Table of electron affinity and band gap for films that contain zinc

For 10 films that contain zinc I give here the electron affinity and band gap. The values come from my own calculations with PBEsol, run in the unnamed code.

```
crystal             crystal structure                    film  electron affinity (eV)  band gap (eV)
Zn2Cd3Se2S3(11-20)                R3m                   6.1 Å                     4.0            1.8
ZnCd2Te3(100)                    Imm2                   6.7 Å                     3.6            1.6
Zn5TeSe4(100)                   I-4m2                   6.1 Å                     3.8            1.6
ZnTe(110)                 zinc blende                   6.4 Å                     3.8            1.4
ZnGaAgSe3(010)                     Cm                   6.0 Å                     4.2            1.4
MgZnBeP2(11-20)                     –  8 Å, Be at the surface                     3.7            1.2
MgZn2P2(11-20)                      –  8 Å, Zn at the surface                     3.7            0.9
ZnSb(001)                        Pbca                   4.0 Å                     3.7            0.8
LaZnPO(100)                    P4/nmm                   6.0 Å                     3.2            0.6
Zn2CuGeO4(110)                      –  8 Å, Ge at the surface                     4.8            0.4
```

Knowing the band gap of a crystal in this table tells little about its electron affinity. The band gap ranges from 0.4 eV for Zn2CuGeO4(110) to 1.8 eV for Zn2Cd3Se2S3(11-20).